### Results for films with (110) faces: band gap, electron affinity and ionisation energy

This table summarises the band gap, electron affinity and ionisation energy of 7 films with (110) faces. Each value comes from a PBEsol calculation run in VASP. Structural relaxation was carried out separately, using r2SCAN, before the properties were calculated.

<table>
<tr><th>crystal</th><th>crystal structure</th><th>film</th><th>band gap (eV)</th><th>electron affinity (eV)</th><th>ionisation energy (eV)</th></tr>
<tr><td>AgGaS2(110)</td><td>I-42d</td><td>8.2 Å</td><td>1.735</td><td>4.3</td><td>5.997</td></tr>
<tr><td>InSb(110)</td><td>zinc blende</td><td>9.3 Å</td><td>0.708</td><td>3.9</td><td>4.597</td></tr>
<tr><td>ZrCoBi(110)</td><td>half-Heusler</td><td>4.4 Å</td><td>0.162</td><td>3.8</td><td>3.960</td></tr>
<tr><td>Pb7SeS6(110)</td><td>C2/m</td><td>8.3 Å</td><td>1.134</td><td>3.6</td><td>4.741</td></tr>
<tr><td>SiGe(110)</td><td>zinc blende</td><td>9.9 Å, H-capped</td><td>0.968</td><td>3.5</td><td>4.441</td></tr>
<tr><td>NbN(110)</td><td>I4_1md</td><td>17.5 Å</td><td>0.255</td><td>2.7</td><td>2.963</td></tr>
<tr><td>MgO(110)</td><td>rock salt</td><td>14.9 Å</td><td>2.198</td><td>2.5</td><td>4.680</td></tr>
</table>

At 2.198 eV, the band gap of MgO(110) is the largest in the set. At the other end, ZrCoBi(110) has a band gap of 0.162 eV. The band gap and the ionisation energy broadly move together: crystals with a larger band gap mostly show a higher ionisation energy. Compare SiGe(110) with InSb(110): the former has the larger band gap, at 0.968 eV against 0.708 eV, but its ionisation energy of 4.441 eV is lower than the 4.597 eV of InSb(110).